All entries are calculated values: the mean nearest-neighbour distance and surface energy of 13 films that contain aluminium, computed with PET-MAD-S 1.6 using UPET 0.3.1.

| crystal | crystal structure | film | mean nearest-neighbour distance (Å) | surface energy (J/m²) |
|---|---|---|---|---|
| SrAlGa(11-20) | P-6m2 | 6.6 Å | 2.79 | 1.071 |
| TiAl2(010) | Cmmm | 12.2 Å | 2.72 | 1.699 |
| AlGa4Sb5(100) | Imm2 | 6.5 Å | 2.64 | 0.608 |
| AlPt3(101) | I4/mcm | 6.7 Å | 2.60 | 1.754 |
| Al3Cu2(010) | C2/m | 8.7 Å | 2.51 | 1.277 |
| AlCu(10-10) | R-3m | 4.8 Å | 2.46 | 1.206 |
| AlP(110) | zinc blende | 7.8 Å | 2.33 | 0.981 |
| NbAlN2(11-20) | R-3m | 7.2 Å | 2.01 | 2.868 |
| AlN(110) | rock salt | 7.2 Å | 1.95 | 3.492 |
| AlB2(11-20) | P6/mmm | 9.0 Å | 1.92 | 2.404 |
| NbAlO4(100) | C2/m | 17.5 Å | 1.86 | 1.603 |
| Al2O3(001) | C2/m | 5.5 Å | 1.74 | 1.161 |
| AlPO4(001) | P2_1 | 13.5 Å | 1.56 | 0.971 |

Within this set, the mean nearest-neighbour distance gives no useful indication of the surface energy. No crystal in the table exceeds the surface energy of AlN(110) (3.492 J/m²), and none falls below that of AlGa4Sb5(100) (0.608 J/m²).